For 11 films with (001) faces, the minimum direct gap, electron affinity and surface energy were calculated with PBE using GPAW 26.7.0 and are given below.

```
crystal          crystal structure    film  minimum direct gap (eV)  electron affinity (eV)  surface energy (J/m²)
LuNbO4(001)                   P2_1   5.3 Å                      2.7                   1.522                  1.696
ZrSnO4(001)               I4_1/amd   3.4 Å                      0.9                   5.496                  1.237
ZrTiO4(001)                   P2/c   5.2 Å                      3.0                   3.210                  0.952
HfCdO3(001)                   C2/m  14.1 Å                      2.6                   3.589                  0.844
GeSnO4(001)                 I4_1/a   5.5 Å                      1.4                   6.446                  0.560
Na3HF2(001)                   C2/m   6.3 Å                      4.3                   0.778                  0.345
Ag2SO4(001)                   Fddd  12.3 Å                      1.4                   4.856                  0.303
BaAg2SnSe4(001)               I222   4.3 Å                      1.6                   4.022                  0.225
LiCl(001)                rock salt  12.9 Å                      5.9                   1.234                  0.118
Cs2CdF4(001)                I4/mmm   7.4 Å                      4.6                   1.431                  0.105
KClO4(001)                    Pnma  11.2 Å                      5.5                   1.829                  0.097
```

The largest minimum direct gap in the table is found for LiCl(001) (5.9 eV), the smallest for ZrSnO4(001) (0.9 eV). A larger electron affinity is in general accompanied by a smaller minimum direct gap.

An exception is formed by KClO4(001) and Na3HF2(001): KClO4(001) has the larger electron affinity (1.829 eV against 0.778 eV), yet its minimum direct gap is larger (5.5 eV against 4.3 eV). For the 3 crystals that contain tin, the mean minimum direct gap amounts to 1.3 eV. For all others it is 3.8 eV.